## Films that contain cobalt, net spin moment per atom and density of states near the Fermi level

Here are calculated net spin moment per atom and density of states near the Fermi level for 9 films that contain cobalt. The calculations were done with r2SCAN in VASP. Structure relaxation was done earlier with PBE, and I kept those structures here.

```
crystal	crystal structure	film	net moment per atom (μB)	DOS within 0.2 eV of the Fermi level (states/eV per atom)
CoSe2(001)	Pa-3	8.8 Å	0.333	0.27
Co2Ir4P3(111)	–	10 Å, Co at the surface	0.356	0.58
CoRuSi2(100)	P2_1	13.8 Å	0.154	0.34
Al2CoCuRu2(100)	Cmmm	6.2 Å	0.497	0.77
Co2Pd(11-20)	CdI2 type	3.9 Å	1.456	0.95
Al2CoPt(110)	P4/mmm	8.5 Å	0.197	0.34
CoAg(10-10)	R-3m	6.3 Å	0.953	0.60
Al2CoPtRu2(110)	P4mm	6.2 Å	0.598	0.61
MnCo3(110)	Pmmm	8.1 Å	2.259	0.79
```

I see a general tendency for a larger net spin moment per atom to go with a higher density of states near the Fermi level. One case against the trend: for CoAg(10-10) the net spin moment per atom is 0.953 μB and the density of states near the Fermi level is 0.60 states/eV per atom, for Al2CoCuRu2(100) the net spin moment per atom is 0.497 μB and the density of states near the Fermi level is 0.77 states/eV per atom. The larger net spin moment per atom here comes with the lower density of states near the Fermi level. Of all entries, Co2Pd(11-20) has the highest density of states near the Fermi level, at 0.95 states/eV per atom, and CoSe2(001) has the lowest, at 0.27 states/eV per atom.